The table holds calculated density of states near the Fermi level and work function of 17 films with (100) faces. Method: LDA. Program: VASP. Before these calculations, the structures had been relaxed with PBE.

| crystal | crystal structure | film | DOS within 0.2 eV of the Fermi level (states/eV per atom) | work function (eV) |
|---|---|---|---|---|
| TiMo(100) | Cmmm | 11.1 Å | 1.38 | 3.930 |
| TiAl4Cu(100) | P4/nmm | 6.1 Å | 0.84 | 4.478 |
| Mn2SiGe(100) | P2_1 | 4.6 Å | 0.75 | 4.646 |
| PdPb2(100) | I4/mcm | 10.5 Å | 0.67 | 4.168 |
| MoSiGe(100) | I4mm | 8.2 Å | 0.66 | 4.976 |
| Sn(100) | I4_1/amd | 14.8 Å | 0.58 | 4.415 |
| PdSe2(100) | Pbca | 15.8 Å | 0.58 | 5.207 |
| TiAl4(100) | C2/m | 10.8 Å | 0.57 | 4.594 |
| TiSi(100) | Pnma | 16.3 Å | 0.54 | 3.224 |
| LaAl3Ag(100) | I4mm | 10.9 Å | 0.53 | 4.128 |
| TaNbSe8(100) | P422 | 6.0 Å | 0.46 | 4.748 |
| WP2(100) | C2/m | 14.9 Å | 0.44 | 4.895 |
| YAlGe(100) | Cmcm | 4.1 Å | 0.43 | 3.786 |
| CaCu2Si2(100) | I4/mmm | 8.1 Å | 0.41 | 4.352 |
| Ag3Pd(100) | I4/mmm | 6.2 Å | 0.31 | 4.819 |
| CaBe2Ge2(100) | P4/nmm | 12.1 Å | 0.22 | 4.109 |
| GeSn(100) | Pmm2 | 15.3 Å, H-capped | 0.02 | 4.525 |

The work function is largest for PdSe2(100) (5.207 eV) and smallest for TiSi(100) (3.224 eV). Here the work function says little about the density of states near the Fermi level. No clear trend is seen. For TiAl4Cu(100) and GeSn(100), the work function is close: 4.478 eV and 4.525 eV. The density of states near the Fermi level, however, is 0.84 states/eV per atom for TiAl4Cu(100) and 0.02 states/eV per atom for GeSn(100).